## Table of density of states near the Fermi level, substitution energy and change in volume per atom for point defects in crystals that contain titanium

For 12 point defects in crystals that contain titanium, I computed the density of states near the Fermi level, substitution energy and change in volume per atom with the unnamed plane-wave code at the PBE level, and the results are collected in the following table.

| crystal | crystal structure | defect | DOS within 0.4 eV of the Fermi level (states/eV per atom) | substitution energy (eV) | change in volume (%) |
|---|---|---|---|---|---|
| Ti6CN5 | Cmmm | Pb-doped, cell of 24 atoms | 0.4 | 9.00 | 6.667 |
| TiMo7N8 | P3m1 | P-doped, cell of 32 atoms | 0.5 | 1.82 | 3.337 |
| ZrTi3N4 | Cmmm | Bi-doped, cell of 32 atoms | 0.4 | 8.26 | 2.788 |
| TiCoNiSi6 | P3m1 | Ru-doped, cell of 36 atoms | 0.3 | 0.79 | 1.563 |
| Ti2Si3Ge | C2 | Zr-doped, cell of 36 atoms | 0.4 | 0.12 | 1.477 |
| TiNbGe4 | Amm2 | Mg-doped, cell of 30 atoms | 0.5 | 1.64 | 1.362 |
| TiTaAl2 | P2/m | Sn-doped, cell of 36 atoms | 0.9 | 0.28 | 1.014 |
| HfTi2WO8 | Cmm2 | Mo-doped, cell of 24 atoms | 0.4 | 3.33 | 0.632 |
| Ti | Cmmm | Hf-doped, +3% biaxial strain in the (10-10) plane, cell of 36 atoms | 1.2 | −0.07 | 0.464 |
| TiNiSi2 | Pmmm | Zn-doped, cell of 32 atoms | 0.5 | 0.01 | 0.464 |
| HfTiSi4 | Amm2 | Ta-doped, cell of 54 atoms | 0.3 | 0.81 | −0.557 |
| Ti8C5 | R-3m | N-doped, cell of 26 atoms | 0.5 | −1.92 | −0.681 |

- At 6.667 %, the change in volume per atom of Pb-doped Ti6CN5 is the largest in the set. The smallest change in volume per atom belongs to N-doped Ti8C5, with −0.681 %.
- The table shows a general trend of larger changes in volume per atom in crystals with higher substitution energies.
- Mo-doped HfTi2WO8 does not fit this tendency: its substitution energy is higher than that of Ru-doped TiCoNiSi6 (3.33 eV against 0.79 eV), yet its change in volume per atom is smaller (0.632 % against 1.563 %).
- Another case I found runs against the trend as well. For Ta-doped HfTiSi4 the substitution energy is 0.81 eV and for Zr-doped Ti2Si3Ge it is 0.12 eV, so Ta-doped HfTiSi4 has the higher substitution energy. Even so, the change in volume per atom of Ta-doped HfTiSi4, −0.557 %, is smaller than that of Zr-doped Ti2Si3Ge, 1.477 %.
- Crystals that contain nitrogen, of which there are 3, average 4.264 % in change in volume per atom, while the others average 0.638 %.

I treat the defects as neutral and give their energies for exchange of atoms with the pure elements.